Crystals that contain gallium: band gap and effective hole mass

Each row of the table is one of 15 crystals that contain gallium. The columns hold band gap and effective hole mass. These were obtained from calculations with PBE+D3(BJ) in VASP.

```
crystal	structure	band gap (eV)	hole mass (mₑ)
GaS	P-6m2	1.5	0.39
Ga2In6Se5S3	P3m1	0.5	0.18
GaBP2	R3m	0.4	0.27
Ga3InSe4	Pm	0.5	0.17
Al2Ga4Se3S3	Cm	1.4	0.39
Ga3In5Se5S3	Pm	0.6	0.20
Ga8Te2Se5S	Pm	0.6	0.20
GaAlP2	P3m1	1.5	0.33
AlGaB2N4	P-6m2	2.0	0.55
Al2GaIn3As3P3	P31m	0.5	0.16
Ga4Se3S	P-6m2	0.8	0.25
Ga7InSe4S4	Cm	1.1	0.31
AlGa9In2Se12	P31m	0.8	0.23
AlGaBN3	P6_3mc	1.6	0.53
Al4Ga2Sb3As3	Pm	0.4	0.13
```

- Consider the 3 crystals that contain boron. Their band gap averages 1.3 eV. The remaining crystals average 0.8 eV.
- Crystals with a larger effective hole mass mostly have a larger band gap as well.
- The tendency does not hold for every pair. For GaBP2, the effective hole mass is larger than for Ga3In5Se5S3 (0.27 mₑ and 0.20 mₑ), but the band gap is smaller (0.4 eV and 0.6 eV).